## Table of calculated minimum direct gap and volume per atom: crystals of space group R3m

For 7 crystals of space group R3m, the minimum direct gap and volume per atom were calculated with r2SCAN using the unnamed code, and the results are given in the table. No calculation is required for the mean atomic mass, which is determined by the formula.

| crystal | mean atomic mass (u) | minimum direct gap (eV) | volume per atom (Å³) |
|---|---|---|---|
| GeSnTeSe | 99 | 0.6 | 28.24 |
| AlSbAsN | 59 | 1.0 | 20.55 |
| ZrC | 52 | 1.0 | 16.35 |
| Mg2Zn5Te6S | 84 | 1.2 | 28.61 |
| Zn3Be2Te3Se2 | 75 | 1.4 | 23.92 |
| MgZn3SeS3 | 49 | 2.6 | 21.10 |
| Y2O3 | 45 | 3.6 | 15.18 |

An inverse relation between minimum direct gap and mean atomic mass is seen: the crystals with a larger minimum direct gap mostly show a lower mean atomic mass. An exception to this tendency is provided by Zn3Be2Te3Se2 and ZrC: Zn3Be2Te3Se2 has the larger minimum direct gap of the two (1.4 eV against 1.0 eV), yet its mean atomic mass (75 u) is higher than that of ZrC (52 u). The largest minimum direct gap in the table is found for Y2O3 (3.6 eV), and the smallest minimum direct gap for GeSnTeSe (0.6 eV). For the remaining crystals the mean minimum direct gap is 2.0 eV, whereas for the 3 crystals that contain tellurium it is 1.1 eV.